Table of minimum optical phonon frequency, maximum zone-centre phonon frequency without LO shift, mean nearest-neighbour distance and effective hole mass for crystals that contain oxygen

This page collects calculated minimum optical phonon frequency, maximum zone-centre phonon frequency without LO shift, mean nearest-neighbour distance and effective hole mass for 15 crystals that contain oxygen. The calculations were carried out in VASP 6.6.1 at the PBEsol level.

```
crystal	structure	min. optical phonon at Γ (cm⁻¹)	max. phonon at Γ, no LO shift (cm⁻¹)	mean nearest-neighbour distance (Å)	hole mass (mₑ)
TaPb2PO6	Amm2	-185	862.45	1.8936	0.870
TiSnPb2O6	Imm2	-57	772.75	2.0469	0.626
HfSn3O8	P-4m2	-51	701.46	2.0371	1.553
Sc2SnPbO6	R3	82	654.18	2.0978	2.442
BaSrTi2O6	R3m	84	792.73	2.0629	1.308
NaTaO2	P6_3/mmc	58	659.33	2.1876	0.630
Lu2GaInO6	P-3m1	-66	658.40	2.1387	0.515
HfO2	fluorite	248	590.03	2.1738	0.706
CsAu3O2	P-3m1	29	534.58	2.3067	0.468
SnO2	P4_2/mnm	103	733.31	2.0673	1.384
Ba2ScTaO6	Fm-3m	86	813.15	2.1914	1.275
TaSbO5	Pmmm	-111	981.96	1.9393	1.442
La2MgTiO6	R-3	-50	719.46	2.0450	1.061
LiScO2	P6_3/mmc	-121	921.50	1.8558	1.121
CsLiTaNbO6	R3m	113	870.79	2.0013	1.663
```

Maximum zone-centre phonon frequency without LO shift and mean nearest-neighbour distance tend to run in opposite directions: where the maximum zone-centre phonon frequency without LO shift is higher, the mean nearest-neighbour distance is mostly smaller. This does not hold for every pair. Ba2ScTaO6 has a higher maximum zone-centre phonon frequency without LO shift than HfSn3O8 (813.15 cm⁻¹ against 701.46 cm⁻¹), but a larger mean nearest-neighbour distance (2.1914 Å against 2.0371 Å).

The highest maximum zone-centre phonon frequency without LO shift in the table is found for TaSbO5 (981.96 cm⁻¹), the lowest for CsAu3O2 (534.58 cm⁻¹). A mean maximum zone-centre phonon frequency without LO shift of 837.54 cm⁻¹ is found for the 5 crystals that contain tantalum, compared with 707.84 cm⁻¹ for the rest.

Imaginary phonon frequencies are given as negative values in this table, and their presence indicates that the structure is not stable as it stands. Not all of these crystals are necessarily possible to make. Calculations of this kind cannot show this, and some of the crystals exist only on paper.